The formation energy and band gap of crystals that contain sulfur

The table below lists the calculated formation energy and band gap of 10 crystals that contain sulfur, obtained with PBE in VASP 6.6.1.

| crystal | formation energy (eV/atom) | band gap (eV) |
|---|---|---|
| Ag2GeS3 (Cmc2_1) | -0.2235 | 0.415 |
| Zn3Cd2Hg3S8 (P3m1) | -0.4699 | 0.298 |
| Cd8Te3Se4S (R3m) | -0.5386 | 0.237 |
| Pd4S5F3 (Imm2) | -0.3347 | 0.000 |
| Li4Tl2CS (R-3m) | -0.0080 | 0.000 |
| MgS3 (Pmm2) | -0.4067 | 0.000 |
| Ta3S2O2 (Pm) | -1.3240 | 0.000 |
| Ga2TeS (P4/mmm) | -0.0131 | 0.000 |
| Hf2Te2SeS (C2/m) | -1.1074 | 0.000 |
| Ga2In6Te7S (Amm2) | -0.3031 | 0.000 |

The highest formation energy in the table belongs to Li4Tl2CS (-0.0080 eV/atom), and the lowest to Ta3S2O2 (-1.3240 eV/atom). The formation energy does not follow the band gap in any clear way across this set.